This entry collects 18 crystals of space group Pm-3m. For each one I list the bulk modulus and entropy at 298 K, calculated in VASP 6.6.1 at the PBEsol level.

| crystal | bulk modulus (GPa) | entropy at 298 K (J/(K·mol of atoms)) |
|---|---|---|
| ZrHf3N4 | 287.5 | 21.3 |
| Ti3GaN4 | 267.4 | 17.5 |
| TiAl3N4 | 266.6 | 11.9 |
| LuTi3N4 | 260.8 | 17.6 |
| Sc3GaO | 114.5 | 26.4 |
| YSc3S4 | 107.3 | 27.8 |
| LaSc3P4 | 89.3 | 27.0 |
| BaPb3F8 | 73.4 | 35.9 |
| BaSr3F8 | 70.3 | 28.6 |
| Ca3PbO | 57.1 | 32.6 |
| Li3AuO | 56.7 | 23.8 |
| Ca4TeSe3 | 48.1 | 36.9 |
| Mg8SiPb3 | 43.1 | 35.1 |
| SrPb3Te4 | 42.5 | 53.4 |
| Li8Se3S | 36.9 | 23.7 |
| Sr3CaTe4 | 36.7 | 44.8 |
| Li3AgBr4 | 35.5 | 41.9 |
| K4H3Cl | 16.3 | 31.3 |

ZrHf3N4 has the highest bulk modulus in the table (287.5 GPa), and K4H3Cl has the lowest bulk modulus (16.3 GPa). On the whole the entropy at 298 K falls as the bulk modulus rises, with some exceptions. I note BaPb3F8 as an exception. Against Li8Se3S, it has the higher bulk modulus (73.4 GPa against 36.9 GPa), while its entropy at 298 K is higher (35.9 J/(K·mol of atoms) against 23.7 J/(K·mol of atoms)). Ca4TeSe3 and K4H3Cl also go against the trend. Ca4TeSe3 has the higher bulk modulus of the two (48.1 GPa against 16.3 GPa), but its entropy at 298 K is higher than that of K4H3Cl (36.9 J/(K·mol of atoms) against 31.3 J/(K·mol of atoms)). Averaged over the 4 crystals that contain nitrogen, the bulk modulus is 270.6 GPa. For the rest it is 59.1 GPa.